## Overview of elastic constant C12 and maximum zone-centre phonon frequency without LO shift in crystals of space group P-6m2

The table below lists the elastic constant C12 and maximum zone-centre phonon frequency without LO shift of 13 crystals of space group P-6m2, all calculated with rVV10 in the unnamed code.

```
crystal,C12 (GPa),"max. phonon at Γ, no LO shift (cm⁻¹)"
TaWS4,60,398
WMoTe4,29,271
TaSbS4,46,370
NbWTe4,31,244
VSbS4,35,346
WMo3S8,55,446
TiMoTe4,32,269
ReSeS,43,335
TaMoS4,60,426
NbSbSe4,37,247
NbVS4,55,391
NbWMo2S8,58,433
NbSbS4,46,356
```

Crystals with a higher maximum zone-centre phonon frequency without LO shift tend to have a higher elastic constant C12 as well, though not in every case. The trend does not hold for WMo3S8 and TaWS4. WMo3S8 has a higher maximum zone-centre phonon frequency without LO shift than TaWS4 (446 cm⁻¹ and 398 cm⁻¹). Its elastic constant C12 of 55 GPa is still lower than the 60 GPa of TaWS4. Along VSbS4 346 cm⁻¹, NbSbS4 356 cm⁻¹, TaSbS4 370 cm⁻¹, where one element descends its group, the maximum zone-centre phonon frequency without LO shift climbs steadily from one member to the next.